## Calculated band gap, ionisation energy and electron affinity of films with (11-20) faces

Calculations with BLYP in SIESTA 5.4.2 provided the band gap, ionisation energy and electron affinity of 9 films with (11-20) faces, which are listed in the table below. Structural relaxation preceded these calculations and was performed with PBE.

```
crystal           crystal structure             film  band gap (eV)  ionisation energy (eV)  electron affinity (eV)
Na3I2Cl(11-20)                P-3m1            8.8 Å           3.55                     5.4                     1.8
MgAlGaO4(11-20)                 R3m            4.8 Å           2.72                     6.2                     3.4
Cd2HgSeS2(11-20)               P3m1            4.3 Å           1.92                     5.4                     3.5
CdPbSeS(11-20)                  R3m            8.5 Å           1.77                     5.0                     3.3
CaZrPN(11-20)                   R3m            3.5 Å           1.71                     3.8                     2.1
Si3Ge(11-20)                    R3m  7.8 Å, H-capped           1.40                     4.5                     3.1
Pb4TeSeS2(11-20)                R3m            8.8 Å           1.27                     4.3                     3.1
ZnGeN2(11-20)                   R3m            4.8 Å           0.56                     5.3                     4.7
Y2Ni2BiSb(11-20)                R3m            4.5 Å           0.49                     2.9                     2.4
```

The highest ionisation energy in the table belongs to MgAlGaO4(11-20) (6.2 eV), the lowest to Y2Ni2BiSb(11-20) (2.9 eV). In general, a higher ionisation energy goes with a larger band gap, although the trend is not strict. ZnGeN2(11-20) and CaZrPN(11-20) run against this tendency. ZnGeN2(11-20) has the higher ionisation energy of the two (5.3 eV and 3.8 eV), while its band gap is smaller (0.56 eV and 1.71 eV).